**Band gap, mean nearest-neighbour distance and density of states near the Fermi level across crystals of two elements**

Here we have 11 crystals of two elements, and for each one the table lists the band gap, mean nearest-neighbour distance and density of states near the Fermi level, all calculated with revPBE+D3(BJ) in CP2K.

| crystal | band gap (eV) | mean nearest-neighbour distance (Å) | DOS within 0.2 eV of the Fermi level (states/eV per atom) |
|---|---|---|---|
| CaBi2 (Cmcm) | 0.00 | 3.24 | 0.4 |
| Ag3Au (Cu3Au type) | 0.00 | 2.85 | 0.3 |
| LaHg2 (P6/mmm) | 0.00 | 3.08 | 0.7 |
| AuHg3 (Cu3Au type) | 0.00 | 3.09 | 0.4 |
| AlAs (rock salt) | 0.00 | 2.59 | 0.4 |
| ZnAg (CsCl type) | 0.00 | 2.68 | 0.2 |
| LuB2 (P6/mmm) | 0.00 | 2.09 | 0.3 |
| InAg3 (Cu3Au type) | 0.00 | 2.92 | 0.3 |
| BN (WC type) | 0.00 | 1.79 | 0.2 |
| MgB2 (P6/mmm) | 0.00 | 1.99 | 0.2 |
| AlP (rock salt) | 0.00 | 2.48 | 0.3 |

Most of the time, the crystal with the larger mean nearest-neighbour distance is also the one with the higher density of states near the Fermi level. One exception is ZnAg against LuB2: ZnAg has the larger mean nearest-neighbour distance (2.68 Å against 2.09 Å), yet its density of states near the Fermi level is lower, 0.2 states/eV per atom against 0.3 states/eV per atom. Look also at InAg3 and AlAs. With 2.92 Å against 2.59 Å, InAg3 has the larger mean nearest-neighbour distance, but its density of states near the Fermi level of 0.3 states/eV per atom is lower than the 0.4 states/eV per atom of AlAs, so this pair breaks the tendency as well.

Keep in mind that revPBE+D3(BJ) tends to give band gaps smaller than the measured values.